### Films that contain lithium: band gap and electron affinity

Here, 6 films that contain lithium are listed with their band gap and electron affinity. Each value was computed with r2SCAN+D3(BJ) in GPAW 26.7.0. The crystal structures had been relaxed with PBE before these calculations.

```
crystal         crystal structure                    film  band gap (eV)  electron affinity (eV)
LiGaSe2(11-20)                R3m                   8.1 Å          1.708                   4.332
LiBeAs(100)                P4/nmm                   7.5 Å          1.653                   2.657
Li2InCuP2(001)                  –  7 Å, Li at the surface          0.967                   2.554
LiI(110)                rock salt                  17.0 Å          4.486                   1.706
NaLiC2(100)                  Imm2                   8.1 Å          4.001                   0.847
Li2CO3(001)                  C2/c                   8.7 Å          5.782                   0.612
```

Crystals with a larger electron affinity tend to have a smaller band gap. This is a general trend and not a strict rule. Comparing LiGaSe2(11-20) and Li2InCuP2(001) shows an exception. The electron affinity is larger for LiGaSe2(11-20) (4.332 eV) than for Li2InCuP2(001) (2.554 eV). The band gap, however, is larger for LiGaSe2(11-20) (1.708 eV) than for Li2InCuP2(001) (0.967 eV). The table spans values of the band gap from 0.967 eV to 5.782 eV. The top value is found for Li2CO3(001). The bottom value is found for Li2InCuP2(001).